Calculations with LDA in FLEUR supplied the Fermi velocity and density of states near the Fermi level for the 15 crystals of three elements listed here. All structures entered the calculations already relaxed, the relaxation having been done with r2SCAN. The mean atomic mass is included for reference. It depends only on the formula and not on any calculation.

\begin{tabular}{lrrr}
\hline
crystal & mean Fermi velocity (×10⁵ m/s) & mean atomic mass (u) & DOS within 0.2 eV of the Fermi level (states/eV per atom) \\
\hline
FeNiPt2 (P4/mmm) & 2.843 & 126.2 & 1.0 \\
AgPd2Sn (Heusler) & 9.105 & 109.9 & 0.4 \\
Cd2TeSe (P4/mmm) & 4.609 & 107.8 & 0.4 \\
In2TeS (R-3m) & 7.085 & 97.3 & 0.5 \\
CdSnSe2 (P4/mmm) & 7.317 & 97.3 & 0.2 \\
VPtSi (half-Heusler) & 1.677 & 91.4 & 0.9 \\
TiNbRu2 (Heusler) & 3.016 & 85.7 & 1.1 \\
TiPtSi2 (Pmmm) & 4.551 & 74.8 & 0.6 \\
MgCuSb (half-Heusler) & 6.752 & 69.9 & 0.2 \\
ScHfN2 (R-3m) & 8.547 & 62.9 & 0.2 \\
Al2SbAs (P4/mmm) & 6.284 & 62.7 & 0.5 \\
TiInP2 (P4/mmm) & 5.013 & 56.2 & 0.5 \\
ScInP2 (P4/mmm) & 5.436 & 55.4 & 0.4 \\
VMoN2 (Pmm2) & 3.775 & 43.7 & 0.5 \\
TiVN2 (Pmm2) & 2.135 & 31.7 & 0.8 \\
\hline
\end{tabular}

The spread in Fermi velocity is bounded by VPtSi, at 1.677 ×10⁵ m/s, and AgPd2Sn, at 9.105 ×10⁵ m/s. As a rule, though not without exceptions, the Fermi velocity falls as the density of states near the Fermi level rises. One departure from the rule concerns In2TeS and Cd2TeSe. Although In2TeS has the higher density of states near the Fermi level (0.5 states/eV per atom, compared with 0.4 states/eV per atom), its Fermi velocity of 7.085 ×10⁵ m/s is higher than the 4.609 ×10⁵ m/s of Cd2TeSe. Separating out the 3 crystals that contain vanadium gives an average Fermi velocity of 2.529 ×10⁵ m/s for this group and 5.880 ×10⁵ m/s for all others.